The table covers 16 crystals of space group R-3m that contain germanium. For each one it lists the mean nearest-neighbour distance, formation energy, density of states near the Fermi level and density, as calculated in VASP 6.6.1 with PBE.

| crystal | mean nearest-neighbour distance (Å) | formation energy (eV/atom) | DOS within 0.2 eV of the Fermi level (states/eV per atom) | density (g/cm³) |
|---|---|---|---|---|
| NbGeO4 | 2.099 | -1.7776 | 0.271 | 6.170 |
| Nb2GeC | 2.348 | -0.4784 | 0.622 | 7.628 |
| Zn2AuPtGe2 | 2.624 | -0.2514 | 0.347 | 9.876 |
| Ca2Pd3Ge | 2.769 | -0.7772 | 0.314 | 6.805 |
| Cd2AuPtGe2 | 2.711 | -0.1804 | 0.335 | 9.847 |
| ZrMoGe2 | 2.619 | -0.1635 | 0.707 | 7.395 |
| HfTiGe2 | 2.633 | -0.5235 | 0.284 | 8.220 |
| TaVGe2 | 2.554 | 0.0984 | 1.058 | 9.135 |
| Pd3GePb2 | 2.748 | -0.2529 | 0.516 | 11.348 |
| Mn2CdFe4Ge | 2.461 | 0.2212 | 1.409 | 8.478 |
| AuHg2PtGe2 | 2.730 | -0.0360 | 0.433 | 11.673 |
| Mn2Co4HgGe | 2.440 | 0.0428 | 0.769 | 10.194 |
| Ti2Ge | 2.524 | -0.1288 | 0.604 | 5.093 |
| In2AuPtGe2 | 2.729 | -0.2238 | 0.395 | 9.590 |
| Mn3Ni3Ge2 | 2.461 | -0.1093 | 0.897 | 8.527 |
| ZrTaGe2 | 2.661 | -0.3438 | 0.553 | 8.988 |

As a rule, the crystals with a higher density of states near the Fermi level also have a higher formation energy, though the rule is not strict. The tendency does not hold everywhere. Take Nb2GeC and Cd2AuPtGe2: Nb2GeC has the higher density of states near the Fermi level, 0.622 states/eV per atom against 0.335 states/eV per atom, but its formation energy of -0.4784 eV/atom is lower than the -0.1804 eV/atom of Cd2AuPtGe2. The same thing happens for ZrMoGe2 and AuHg2PtGe2. Although ZrMoGe2 has the higher density of states near the Fermi level of the two (0.707 states/eV per atom compared with 0.433 states/eV per atom), its formation energy (-0.1635 eV/atom) is lower than that of AuHg2PtGe2 (-0.0360 eV/atom). The mean formation energy is 0.0516 eV/atom for the 3 crystals that contain manganese and -0.3876 eV/atom for all the others.

These results do not tell us whether each crystal can be made. Some of them exist only as calculations.